### Computed maximum atomic spin moment and density of states near the Fermi level across point defects in crystals that contain palladium

This section collects maximum atomic spin moment and density of states near the Fermi level for 15 point defects in crystals that contain palladium. The values are results of PBEsol calculations carried out with VASP.

```
crystal,crystal structure,defect,max. spin moment of an atom (μB),DOS within 0.4 eV of the Fermi level (states/eV per atom)
AlFeCu3Pd3,P-4m2,8.33% Ga,3.07,0.63
TiZnPd2,P4/mmm,12.5% Mn,3.81,0.77
MnInPd2Rh2,Pm,25% Au,3.59,0.85
FeNiPdPt,Pmmm,12.5% Ga,3.13,0.91
CuPd,CsCl type,"Co-doped, cell of 32 atoms",1.94,0.92
FeNi2Pd,P4/mmm,"Ni-on-Fe antisite, cell of 32 atoms",3.00,0.98
Co9Pd5,P3m1,11.1% Fe,2.60,1.07
Co2Ni3Pd,P3m1,"8.33% Zn, −3% biaxial strain in the (0001) plane",1.71,1.16
Co5Ni4Pd,P3m1,25% Fe,2.33,1.18
Co4PdPt3,Cmmm,8.33% Ni,1.83,1.19
MnNi6Pd,P4/mmm,8.33% Zn,3.08,1.39
Ni5Pd2Pt,P4/mmm,12.5% Fe,2.88,1.41
Pd3Ru,P6_3/mmc,"Pd-on-Ru antisite, cell of 24 atoms",1.08,1.52
Ni5Pd3,Pm,8.33% Co,1.96,1.60
CeMgPd,P-62m,11.1% Sr,0.68,2.78
```

When the crystals are compared pairwise, the one with the larger maximum atomic spin moment mostly has the lower density of states near the Fermi level. Not every pair follows the rule. For MnNi6Pd with 8.33% Zn the maximum atomic spin moment is 3.08 μB and for Co-doped CuPd it is 1.94 μB, yet the density of states near the Fermi level of MnNi6Pd with 8.33% Zn (1.39 states/eV per atom) is higher than that of Co-doped CuPd (0.92 states/eV per atom). Among these crystals, TiZnPd2 with 12.5% Mn has the largest maximum atomic spin moment (3.81 μB), while CeMgPd with 11.1% Sr has the smallest (0.68 μB).